**Overview of minimum direct gaps for crystals of three elements**

For 7 crystals of three elements we calculated the minimum direct gaps with HSE06+D3(BJ) in the unnamed plane-wave code, and the results are in the table below. All geometries were relaxed with PBE+D3(BJ) beforehand. The mean atomic mass is simply derived from the formula, so it does not depend on the calculations.

| crystal | structure | minimum direct gap (eV) | mean atomic mass (u) |
|---|---|---|---|
| Ga3InSe4 | P3m1 | 1.4 | 79.98 |
| ZrSeS | P3m1 | 2.0 | 67.42 |
| AlB7N8 | P-6m2 | 4.1 | 13.42 |
| W4Se5S3 | Cm | 1.8 | 102.20 |
| MoSeS | P6_3mc | 2.1 | 68.99 |
| SnSeS | P3m1 | 2.1 | 76.58 |
| SiSeS | P3m1 | 2.2 | 46.37 |

There is a rough trend that the minimum direct gap is smaller where the mean atomic mass is higher. SnSeS and ZrSeS go the other way. Although the mean atomic mass of SnSeS (76.58 u) is higher than that of ZrSeS (67.42 u), the minimum direct gap of SnSeS (2.1 eV) is larger than that of ZrSeS (2.0 eV).